For 8 films with (11-20) faces, I calculated the minimum direct gap, electron affinity and ionisation energy with HSE06 in VASP. The results are in the table below. For the structures themselves, I relied on an earlier relaxation with PBE.

\begin{tabular}{lrrrrr}
\hline
crystal & crystal structure & film & minimum direct gap (eV) & electron affinity (eV) & ionisation energy (eV) \\
\hline
Cs2PdC2(11-20) & P-3m1 & 5.8 Å & 1.4 & 0.79 & 2.0 \\
AlInAsP(11-20) & R3m & 8.2 Å & 2.2 & 3.71 & 5.7 \\
GeSn2Te2Se(11-20) & P3m1 & 8.7 Å & 1.2 & 3.91 & 5.0 \\
ZnHgSeS(11-20) & P3m1 & 6.2 Å & 2.5 & 4.00 & 6.5 \\
Li4SeS(11-20) & R-3m & 6.2 Å & 3.9 & 2.04 & 5.9 \\
Ca2HN(11-20) & P-3m1 & 3.5 Å & 0.8 & 1.15 & 1.9 \\
LuF3(11-20) & P-3m1 & 5.8 Å & 8.4 & 1.46 & 9.9 \\
Si3Sn(11-20) & P3m1 & 8.1 Å, H-capped & 2.6 & 2.99 & 5.1 \\
\hline
\end{tabular}

The minimum direct gap and the ionisation energy tend to rise together: crystals with a larger minimum direct gap mostly show a higher ionisation energy. An exception can be seen in Cs2PdC2(11-20), whose minimum direct gap (1.4 eV) is larger than that of GeSn2Te2Se(11-20) (1.2 eV), while its ionisation energy (2.0 eV) is lower than that of GeSn2Te2Se(11-20) (5.0 eV). In the table, LuF3(11-20) has the highest ionisation energy and Ca2HN(11-20) the lowest ionisation energy, with values of 9.9 eV and 1.9 eV respectively.